Calculated densities of states near the Fermi level for crystals that contain antimony

This table holds densities of states near the Fermi level for 13 crystals that contain antimony. The values come from LDA calculations run in FLEUR. The geometries were taken from an earlier relaxation with PBEsol. Mean atomic masses are listed for reference. They follow from the formula alone.

| crystal | structure | mean atomic mass (u) | DOS within 0.2 eV of the Fermi level (states/eV per atom) |
|---|---|---|---|
| AuPdSn4Sb4 | C222 | 126.5 | 0.472 |
| AgSnSb3 | Cm | 118.4 | 0.496 |
| InSb | WC type | 118.3 | 0.485 |
| Ag3Sb | Pmm2 | 111.3 | 0.274 |
| In4Sb3P | P3m1 | 106.9 | 0.059 |
| In3Sb2P | P3m1 | 103.2 | 0.060 |
| Cd2SbCl | P3m1 | 95.5 | 0.234 |
| MgZrSb2 | R-3m | 89.8 | 0.368 |
| MgSb2 | P2_1/m | 89.3 | 0.331 |
| Co3Ni3Sb2 | P4mm | 74.5 | 0.932 |
| Li3Ag3SbAs | P3m1 | 67.6 | 0.088 |
| AlSbP2 | R3m | 52.7 | 0.148 |
| AlSbP2 | P-4m2 | 52.7 | 0.377 |

Co3Ni3Sb2 tops the table in density of states near the Fermi level with 0.932 states/eV per atom, while In4Sb3P comes last with 0.059 states/eV per atom. In this table, the mean atomic mass and the density of states near the Fermi level are not related in any clear way. A mean density of states near the Fermi level of 0.161 states/eV per atom holds for the 4 crystals that contain phosphorus, compared with 0.409 states/eV per atom for the others.